# A table of crystals of space group P4_2/n with their net spin moment per atom, lattice parameter c and volume per atom

The table covers 11 crystals of space group P4_2/n. Its columns give the net spin moment per atom, lattice parameter c and volume per atom, computed with PBE+U in VASP. Unlike the other values, the mean atomic mass is simply worked out from the formula.

| crystal | net moment per atom (μB) | mean atomic mass (u) | c (Å) | volume per atom (Å³) |
|---|---|---|---|---|
| GdIr4B4 | 0.79 | 108 | 3.989 | 13.00 |
| EuPd4B4 | 0.79 | 69 | 4.045 | 13.62 |
| EuRe4B4 | 0.78 | 104 | 4.239 | 13.20 |
| EuAg4C4 | 0.78 | 70 | 4.239 | 17.36 |
| GdIr4C4 | 0.78 | 108 | 4.171 | 12.85 |
| GdRu4B4 | 0.77 | 67 | 4.032 | 12.50 |
| EuIr4B4 | 0.77 | 107 | 3.975 | 13.17 |
| GdFe4B4 | 0.68 | 47 | 3.812 | 10.33 |
| GdFe4C4 | 0.51 | 48 | 3.587 | 9.80 |
| EuMn4B4 | 0.16 | 46 | 3.925 | 11.16 |
| GdOs4B4 | 0.00 | 107 | 4.019 | 12.81 |

Here volume per atom and net spin moment per atom mostly rise together. A larger volume per atom usually comes with a larger net spin moment per atom. GdOs4B4 and GdFe4B4 break the pattern. With 12.81 Å³ against 10.33 Å³, GdOs4B4 has the larger volume per atom. Its net spin moment per atom of 0.00 μB is smaller than the 0.68 μB of GdFe4B4. EuAg4C4 and GdIr4B4 also break the pattern. EuAg4C4 has the larger volume per atom, at 17.36 Å³ against 13.00 Å³. Yet its net spin moment per atom is smaller: 0.78 μB against 0.79 μB. With 13.00 Å³ and 12.81 Å³, GdIr4B4 and GdOs4B4 are nearly level in volume per atom. In net spin moment per atom they differ clearly: 0.79 μB against 0.00 μB.